# The net spin moments per atom of crystals of four elements

In the following table I have gathered the net spin moments per atom of 15 crystals of four elements, which were obtained from r2SCAN calculations carried out in VASP 6.6.1. Before these calculations, the structures of the crystals had been relaxed with a different method, PBE+U. The mean atomic mass in the table is not a result of the calculations, since it follows directly from the chemical formula.

```
crystal       structure  net moment per atom (μB)  mean atomic mass (u)
Sr3CoO4F         I4/mcm                      0.00                 44.98
KMnInF6            Imma                      0.00                 35.87
K2GaNiF7           Imma                      0.00                 30.87
Ba3Co2MoO9     P6_3/mmc                      0.00                 51.32
Fe8Ni3CuO16          C2                      0.04                 33.66
RbK2Ni2O4          Cmcm                      0.11                 38.34
LiAl10FeO17         R3m                      0.17                 20.85
K4NiSbO5             Cm                      0.27                 37.89
Na2CoSi2O6         Fdd2                      0.27                 23.37
LiFePtF6          P-31c                      0.33                 41.32
Sc3Mn2FeO9          P-1                      0.53                 29.64
Ba3CaMn4O12         R32                      0.61                 43.19
Na4Li3Mn5O12       C2/m                      0.75                 24.14
BaMn3Ni4O12        Im-3                      0.75                 36.45
BaSr2Mn10O17       R-3m                      1.40                 37.80
```

If the table is split into the 6 crystals that contain manganese and the others, the mean net spin moment per atom is 0.67 μB for the first group and 0.13 μB for the second. In this table, the net spin moment per atom and the mean atomic mass do not seem to be related in any clear way.